Table of mean nearest-neighbour distance, effective hole mass, band gap and density for crystals of space group R3m

The table lists the mean nearest-neighbour distance, effective hole mass, band gap and density of 8 crystals of space group R3m, calculated with rev-vdW-DF2 in VASP 6.6.1.

| crystal | mean nearest-neighbour distance (Å) | hole mass (mₑ) | band gap (eV) | density (g/cm³) |
|---|---|---|---|---|
| Zn2TeSe | 2.517 | 0.16 | 0.409 | 5.39 |
| Ge4SeS3 | 2.557 | 0.19 | 0.311 | 4.52 |
| Bi4Te3O3 | 2.702 | 0.19 | 0.328 | 8.65 |
| ScGeBiTe4 | 2.957 | 0.24 | 0.660 | 6.50 |
| B2SeC | 1.743 | 0.36 | 0.521 | 4.16 |
| Mg2TeSe | 2.639 | 0.44 | 1.679 | 3.53 |
| WMoSeS3 | 2.437 | 0.79 | 0.684 | 6.80 |
| MoH3F3 | 1.808 | 1.48 | 2.328 | 4.42 |

Crystals with a larger band gap tend to have a larger effective hole mass as well. An exception to this tendency is Zn2TeSe: its band gap is larger than that of Ge4SeS3 (0.409 eV against 0.311 eV), yet its effective hole mass is smaller (0.16 mₑ against 0.19 mₑ). Of all entries, MoH3F3 has the largest band gap, at 2.328 eV, and Ge4SeS3 the smallest, at 0.311 eV.